# Computed formation energy and minimum optical phonon frequency of crystals of three elements

For 11 crystals of three elements, the formation energy and minimum optical phonon frequency were computed with VASP 6.6.1 using PBE. The values are collected in the table below.

| crystal | structure | formation energy (eV/atom) | min. optical phonon at Γ (cm⁻¹) |
|---|---|---|---|
| ZrSnO4 | P-4m2 | −2.45 | 46 |
| ZrMoO5 | Pm | −2.50 | −273 |
| HfVO4 | P-4m2 | −2.76 | −157 |
| BeAgP | P4/nmm | −0.03 | −55 |
| Ga3P2N | P3m1 | −0.22 | 71 |
| TiSnO3 | Imma | −2.22 | −197 |
| TaNbSe8 | P422 | −0.52 | 88 |
| TaZn2Ru | Heusler | 0.10 | 101 |
| TiMoN2 | Imm2 | −1.05 | 242 |
| Y2ZnSe4 | spinel | −1.52 | 49 |
| SrZrO3 | I4/mcm | −3.31 | −88 |

A higher minimum optical phonon frequency generally goes along with a higher formation energy in this table. A comparison of TiMoN2 with BeAgP runs the other way. With 242 cm⁻¹ against −55 cm⁻¹, the minimum optical phonon frequency of TiMoN2 is higher, while its formation energy, −1.05 eV/atom against −0.03 eV/atom, is lower. In the case of SrZrO3 and ZrMoO5, the trend fails as well. With −88 cm⁻¹, the minimum optical phonon frequency of SrZrO3 is higher than that of ZrMoO5 (−273 cm⁻¹), whereas the formation energy of SrZrO3, at −3.31 eV/atom, is lower than the −2.50 eV/atom of ZrMoO5.

In the table of phonon frequencies, a negative entry denotes an imaginary frequency. Such a mode indicates that the structure is not stable in the form considered here.